### Results for point defects in crystals that contain carbon: defect formation energy, outward shift of the neighbours and gap between filled and empty levels

We calculated the defect formation energy, outward shift of the neighbours and gap between filled and empty levels of 7 point defects in crystals that contain carbon with PBEsol, using GPAW. The results are collected in the table.

```
crystal,crystal structure,defect,defect formation energy (eV),mean outward shift of neighbours (Å),gap between filled and empty levels (eV)
Si2SnC3,P3m1,"Si-on-Sn antisite, cell of 54 atoms",-2.7,-0.19,0.769
TiSiC2,P6_3mc,"C vacancy (next to 3 Si and 1 Ti), cell of 31 atoms",1.9,0.02,0.000
Si2PbC3,P3m1,"Si vacancy (site 1 of 4), cell of 35 atoms",2.4,-0.79,0.000
Si3SnC4,P-43m,"Si-on-C antisite, cell of 32 atoms",2.9,0.25,0.861
Si15C,Amm2,"Si vacancy (site 8 of 11), cell of 31 atoms",3.0,0.16,0.000
SiC,P6_3mc,"Si-on-C antisite (site 2 of 2), cell of 32 atoms",4.2,0.22,0.412
ScAlTeC,R3m,"Sc vacancy, cell of 27 atoms",6.0,0.67,0.261
```

The defect formation energy was highest for the Sc vacancy in ScAlTeC (6.0 eV) and lowest for the Si-on-Sn antisite in Si2SnC3 (-2.7 eV). In most cases, the crystals with the higher defect formation energy also showed the larger outward shift of the neighbours. An exception to this was found in the Si vacancy in Si2PbC3 compared with the Si-on-Sn antisite in Si2SnC3: 2.4 eV against -2.7 eV for the defect formation energy, which is higher for the Si vacancy in Si2PbC3, but -0.79 Å against -0.19 Å for the outward shift of the neighbours, which is smaller for the Si vacancy in Si2PbC3. Defect energies are for neutral defects, with atoms exchanged with the pure elements.